Calculated Young's modulus, elastic constant C33, elastic constant C13 and elastic constant C11 for crystals that contain arsenic

Calculations with GFN1-xTB in tblite gave the Young's modulus, elastic constant C33, elastic constant C13 and elastic constant C11 of 17 crystals that contain arsenic shown in the table.

```
crystal      structure  Young's modulus (GPa)  C33 (GPa)  C13 (GPa)  C11 (GPa)
B6AsN5           P-62m                 184.90      29.75        3.5      756.8
GaB3As2N2         P3m1                 105.55     379.47       65.0      209.7
Al3Ga2AsP4         R3m                  93.17     130.63       34.8      124.1
Ga3AsP2          I-4m2                  89.74      98.59       48.6      118.2
Ga2AsP            P3m1                  85.31     133.00       30.0      111.5
Ga2In3AsN6        P3m1                  44.67     135.53       52.8      107.2
AlAs          wurtzite                  72.45     134.21       37.6      106.1
Ga3In3AsP5        P3m1                  68.49     131.43       42.9      103.0
Al3In3AsP5        P3m1                  70.02     131.62       41.3      103.0
Ga5BAs6           P3m1                  75.13     130.58       36.4      102.3
Al2Ga5As6P         R3m                  73.66      94.15       30.6       99.1
Ga5InAs6            R3                  70.90     120.30       31.1       98.8
Al3Ga4InAs8        R3m                  64.25      98.63       34.0       97.2
Al4SbAsP2        I-42m                  77.95      94.50       55.7       96.9
AlGa4SbAs4         R3m                  65.72     106.59       33.3       94.0
In4AsP3           P3m1                  58.57     117.97       41.7       93.9
Ga4InAs5           I-4                  70.33      85.98       47.2       90.4
```

Young's modulus and elastic constant C11 tend to rise together across the table. Al4SbAsP2 departs from the tendency relative to Ga2In3AsN6: Young's modulus 77.95 GPa against 44.67 GPa, elastic constant C11 96.9 GPa against 107.2 GPa. Its elastic constant C11 is thus lower although its Young's modulus is higher. Mean Young's modulus: 121.86 GPa for the 3 crystals that contain boron, 71.80 GPa for the rest. Young's modulus ranges from 44.67 GPa for Ga2In3AsN6 to 184.90 GPa for B6AsN5.